**Volume per atom, density and minimum direct gap of crystals that contain tungsten**

Calculations with RPBE, run in SIESTA, provide the volume per atom, density and minimum direct gap of the 7 crystals that contain tungsten in the table below. The formula alone fixes the mean atomic mass, so this column does not depend on the calculations.

| crystal | structure | volume per atom (Å³) | density (g/cm³) | minimum direct gap (eV) | mean atomic mass (u) |
|---|---|---|---|---|---|
| HfWO5 | Pmn2_1 | 14.851 | 7.07 | 1.0 | 63.19 |
| HfWO5 | Pm | 14.250 | 7.36 | 1.0 | 63.19 |
| WO3 | ReO3 type | 14.178 | 6.79 | 1.6 | 57.96 |
| WSnO5 | Pm | 14.237 | 6.37 | 1.3 | 54.65 |
| WSnO5 | Pmn2_1 | 15.077 | 6.02 | 1.4 | 54.65 |
| W2MoO9 | Cmmm | 15.475 | 5.43 | 0.9 | 50.64 |
| TiWO5 | Pm | 13.592 | 5.44 | 1.7 | 44.53 |

In most cases, a crystal with a larger volume per atom shows a smaller minimum direct gap. Compare WSnO5 (Pmn2_1) with HfWO5 (Pm): the volume per atom is 15.077 Å³ for WSnO5 (Pmn2_1) and 14.250 Å³ for HfWO5 (Pm), while the minimum direct gap is 1.4 eV and 1.0 eV. So the crystal with the larger volume per atom here has the larger minimum direct gap. HfWO5 (Pm) and WO3 have nearly the same volume per atom (14.250 Å³ and 14.178 Å³) but clearly different minimum direct gaps (1.0 eV and 1.6 eV).